# Calculated density, volume per atom and minimum direct gap for crystals that contain magnesium

We start from a table of 13 crystals that contain magnesium. The columns give the density, volume per atom and minimum direct gap, which were obtained from rSCAN calculations run in GPAW 26.7.0. Unlike the other columns, the mean atomic mass was not calculated with the method above but worked out from the formula.

```
crystal       structure  density (g/cm³)  volume per atom (Å³)  mean atomic mass (u)  minimum direct gap (eV)
MgSnPbTe3          P3m1            6.478                 31.32                   122                    0.825
MgZn2Te3           P3m1            4.939                 30.14                    90                    1.860
MgZn2S3            P3m1            3.398                 20.46                    42                    2.902
Mg2Ge      antifluorite            3.109                 21.58                    40                    1.607
MgZnS2             P3m1            3.038                 21.02                    38                    3.041
MgS2               Pa-3            2.585                 18.93                    29                    2.884
MgS           rock salt            2.666                 17.55                    28                    4.604
Mg4SiSnO8         F-43m            4.258                 10.36                    27                    4.039
MgO            P4_2/mnm            2.716                 12.32                    20                    4.171
MgO         zinc blende            2.820                 11.87                    20                    4.342
MgO           rock salt            3.606                  9.28                    20                    5.698
MgO           CsCl type            3.708                  9.02                    20                    4.540
MgC2             I4/mmm            2.194                 12.19                    16                    3.836
```

As a rule, mean atomic mass and volume per atom move together in this table. A higher mean atomic mass tends to come with a larger volume per atom, though not in every case. Compare Mg4SiSnO8 and MgO (P4_2/mnm). Mg4SiSnO8 has the higher mean atomic mass, 27 u against 20 u. But its volume per atom, 10.36 Å³, is smaller than the 12.32 Å³ of MgO (P4_2/mnm).